Computed band gaps of selected crystals that contain rubidium

The table below gives the band gaps of 9 crystals that contain rubidium, which I calculated with WC in Quantum ESPRESSO. I took the structures from an earlier relaxation at the PBE level. The mean atomic mass column comes from the formula alone, not from the calculations.

```
crystal,structure,mean atomic mass (u),band gap (eV)
CsRbK2Br2N2O16,C222,30.85,0.00
Rb2Al2Sb2O7,P-3m1,44.65,3.55
RbMnCuN2,P-4m2,46.39,0.00
Rb2Al2BiSbO7,P3m1,51.36,3.22
CsRbTiCl6,F-43m,53.22,2.21
CsRbHfCl6,F-43m,67.73,4.21
RbTaCuN2,P-4m2,71.60,0.00
Rb3AuO2,R-3c,80.90,1.91
Rb2HfI6,Fm-3m,123.43,2.08
```

Taking only the 3 crystals that contain nitrogen, the mean band gap is 0.00 eV, compared with 2.86 eV for all other entries. For these crystals, mean atomic mass and band gap appear unrelated.

With WC, calculated band gaps usually come out smaller than the measured values.